Calculated surface energy and mean nearest-neighbour distance for films with (11-20) faces that contain palladium

This table covers 10 films with (11-20) faces that contain palladium. It gives their surface energy and mean nearest-neighbour distance, calculated with PET-OMat-S. The program was UPET.

| crystal | crystal structure | film | surface energy (J/m²) | mean nearest-neighbour distance (Å) |
|---|---|---|---|---|
| CoNiPd(11-20) | P3m1 | 7.8 Å | 1.85 | 2.4363 |
| Al3NiPd(11-20) | P3m1 | 8.1 Å | 1.42 | 2.4678 |
| CoPd(11-20) | WC type | 9.3 Å | 1.69 | 2.4974 |
| NiPd(11-20) | R-3m | 9.4 Å | 1.73 | 2.5394 |
| PdIr(11-20) | R-3m | 8.2 Å | 2.06 | 2.6339 |
| In3NiPd(11-20) | P3m1 | 8.9 Å | 0.77 | 2.6800 |
| PdPt(11-20) | R-3m | 9.8 Å | 1.75 | 2.7021 |
| AuPd2Sn2(11-20) | P3m1 | 6.7 Å | 0.69 | 2.7280 |
| AuPdSn2(11-20) | P-3m1 | 6.3 Å | 0.65 | 2.7338 |
| InPdSn2(11-20) | P-3m1 | 8.9 Å | 0.45 | 2.7485 |

In most cases a higher surface energy goes with a smaller mean nearest-neighbour distance. This is a tendency, not a law. An exception: PdIr(11-20) has a higher surface energy than Al3NiPd(11-20) (2.06 J/m² against 1.42 J/m²). Its mean nearest-neighbour distance is larger all the same (2.6339 Å against 2.4678 Å). The mean nearest-neighbour distance is largest for InPdSn2(11-20), 2.7485 Å, and smallest for CoNiPd(11-20), 2.4363 Å.